Calculated gap between filled and empty levels and maximum atomic spin moment of point defects in crystals that contain oxygen

Here are the gap between filled and empty levels and maximum atomic spin moment I calculated for 16 point defects in crystals that contain oxygen, using PBE0 as implemented in VASP. I should add that the structures used here had already been relaxed with r2SCAN.

| crystal | crystal structure | defect | gap between filled and empty levels (eV) | max. spin moment of an atom (μB) |
|---|---|---|---|---|
| SnSiO4 | Cmmm | 12.5% N | 3.8 | 0.63 |
| HfSnO4 | Pmma | 12.5% N | 3.5 | 0.60 |
| BaSnP2O8 | C2/m | 25% Si | 2.4 | 0.67 |
| Ta3VO10 | Pm | 5% N | 2.2 | 0.57 |
| YNbO4 | P2/c | Zr-doped, cell of 24 atoms | 2.0 | 0.82 |
| Al2SiO5 | P-1 | Zn-doped, cell of 32 atoms | 1.7 | 0.43 |
| Zn2Ni3O8 | P6_3mc | Zn vacancy (4-fold site), cell of 25 atoms | 1.6 | 0.58 |
| TiSnPb2O6 | R3m | Sb-doped, cell of 30 atoms | 1.5 | 0.80 |
| Zr3TiO8 | I-42m | Zr vacancy (8-fold site), cell of 23 atoms | 1.3 | 0.69 |
| ScAlO3 | R3c | H interstitial, cell of 71 atoms | 1.0 | 0.24 |
| VMnCuO4 | Cmcm | Hf-doped, cell of 28 atoms | 1.0 | 4.53 |
| Li2TaNbO6 | R3 | Mn-doped, cell of 40 atoms | 0.0 | 4.52 |
| BaAlBO3F2 | P-62c | 25% La | 0.0 | 0.55 |
| Mg5ZnO6 | C2/m | Mg vacancy (site 3 of 3), cell of 23 atoms | 0.0 | 0.27 |
| CaAs2O6 | P-31m | Sn-doped, cell of 27 atoms | 0.0 | 0.08 |
| CsSbP2O8 | P-3 | 12.5% N | 0.0 | 0.62 |

Although the maximum atomic spin moment of SnSiO4 with 12.5% N (0.63 μB) is close to that of CsSbP2O8 with 12.5% N (0.62 μB), the two crystals are quite far apart in gap between filled and empty levels, with 3.8 eV against 0.0 eV. As far as this table goes, the gap between filled and empty levels shows no clear dependence on the maximum atomic spin moment. Among the crystals that contain tin, of which there are 4, the mean gap between filled and empty levels comes to 2.8 eV. The other crystals have a mean of 0.9 eV.